Electron affinity, ionisation energy and minimum direct gap of films that contain sulfur

For this table we took 9 films that contain sulfur and ran PW91 calculations in VASP 6.6.1 to get their electron affinity, ionisation energy and minimum direct gap. All the crystal structures had been relaxed beforehand with PBE, and those were the structures the calculations used.

| crystal | crystal structure | film | electron affinity (eV) | ionisation energy (eV) | minimum direct gap (eV) |
|---|---|---|---|---|---|
| OsS2(001) | Pa-3 | 11.3 Å | 4.6 | 4.98 | 0.38 |
| PbS(10-10) | P6_3mc | 3.6 Å | 3.5 | 4.28 | 0.83 |
| Sn5Se3S2(11-20) | R-3m | 8.4 Å | 3.8 | 4.68 | 0.98 |
| SnS2(001) | Fd-3m | 7.9 Å | 5.1 | 6.05 | 0.99 |
| Pb3SeS2(100) | C2/m | 12.9 Å | 3.6 | 4.65 | 1.01 |
| Ga2CS(11-20) | R3m | 7.0 Å | 4.3 | 5.25 | 1.11 |
| CdS(110) | zinc blende | 16.7 Å | 4.7 | 6.04 | 1.37 |
| In2S3(10-11) | R-3c | 8.2 Å | 5.3 | 6.77 | 1.48 |
| CdSO4(100) | Pmn2_1 | 13.2 Å | 4.9 | 7.70 | 3.09 |

The largest minimum direct gap in the table belonged to CdSO4(100) (3.09 eV), and the smallest minimum direct gap belonged to OsS2(001) (0.38 eV). On the whole, minimum direct gap and ionisation energy moved together here. Where the minimum direct gap was larger, the ionisation energy was mostly higher.

Pb3SeS2(100) and OsS2(001) were among the cases that broke the trend. With 1.01 eV, Pb3SeS2(100) had a minimum direct gap that was larger than the 0.38 eV of OsS2(001), and still its ionisation energy of 4.65 eV was lower than the 4.98 eV of OsS2(001). For Sn5Se3S2(11-20) and SnS2(001) the minimum direct gap was practically the same (0.98 eV and 0.99 eV), while the ionisation energy was not, with 4.68 eV for Sn5Se3S2(11-20) and 6.05 eV for SnS2(001).